Change in volume per atom, distance to the site's neighbours and gap between filled and empty levels across a set of caesium-doped crystals

Using VASP 6.6.1 with r2SCAN, I calculated the change in volume per atom, distance to the site's neighbours and gap between filled and empty levels of 8 caesium-doped crystals, as listed below.

| crystal | crystal structure | defect | change in volume (%) | mean distance to neighbours (Å) | gap between filled and empty levels (eV) |
|---|---|---|---|---|---|
| BaYAgTe3 | Cmcm | Cs-doped, cell of 36 atoms | 1.12 | 3.7832 | 0.0 |
| BaB6 | Pm-3m | Cs-doped, cell of 28 atoms | 1.31 | 3.1564 | 0.0 |
| RbKH2 | P4/mmm | Cs-doped, cell of 32 atoms | 2.28 | 3.1029 | 3.0 |
| RbNaH2 | P4/mmm | Cs-doped, cell of 32 atoms | 2.33 | 2.8877 | 2.3 |
| KH | rock salt | Cs-doped, cell of 32 atoms | 2.95 | 3.0073 | 3.6 |
| BaWO4 | I4_1/a | Cs-doped, cell of 24 atoms | 4.22 | 2.9515 | 0.0 |
| KReO4 | I4_1/a | Cs-doped, cell of 24 atoms | 7.18 | 2.9946 | 4.4 |
| CaClF | P4/nmm | Cs-doped, cell of 24 atoms | 8.53 | 2.8377 | 0.0 |

- The smallest distance to the site's neighbours belonged to Cs-doped CaClF (2.8377 Å) and the largest distance to the site's neighbours to Cs-doped BaYAgTe3 (3.7832 Å).
- There was a general tendency for a larger change in volume per atom to go with a smaller distance to the site's neighbours.
- Cs-doped KReO4 and Cs-doped RbNaH2 did not fit this. The change in volume per atom of Cs-doped KReO4 was larger (7.18 % against 2.33 %), but its distance to the site's neighbours was larger, 2.9946 Å against 2.8877 Å.
- I split the table into the 3 crystals that contain barium and the remainder. The mean distance to the site's neighbours was 3.2970 Å for the first group and 2.9660 Å for the second.